The table below lists distance to the site's neighbours and change in volume per atom for 9 point defects in crystals that contain zinc, all calculated with PET-OMat-S in UPET.

| crystal | crystal structure | defect | mean distance to neighbours (Å) | change in volume (%) |
|---|---|---|---|---|
| YZnCuP2 | P3m1 | Hf-doped, cell of 30 atoms | 3.021 | −1.462 |
| ScZnInO4 | Imma | Mn-doped, cell of 28 atoms | 2.099 | −0.916 |
| MgZnW2O8 | P2 | V-doped, cell of 48 atoms | 1.952 | −0.746 |
| ZnAl2O4 | spinel | Co-doped, cell of 28 atoms | 1.976 | 0.025 |
| MgZn2O3 | I-4m2 | Fe-doped, −2.4% biaxial strain in the (001) plane, cell of 54 atoms | 1.965 | 0.081 |
| ZnSiP2 | I-42d | Hg-doped, cell of 40 atoms | 2.528 | 1.194 |
| Zn6TeS5 | Cm | Ga-doped, cell of 24 atoms | 2.491 | 1.538 |
| Ti2Zn | I4/mmm | Cd-doped, cell of 27 atoms | 2.895 | 1.603 |
| CaZn3O4 | R3m | 6.25% F | 2.227 | 1.837 |

In this table, distance to the site's neighbours and change in volume per atom don't appear to be related in any clear way. Of all entries, CaZn3O4 with 6.25% F shows the largest change in volume per atom, 1.837 %, and Hf-doped YZnCuP2 the smallest, −1.462 %.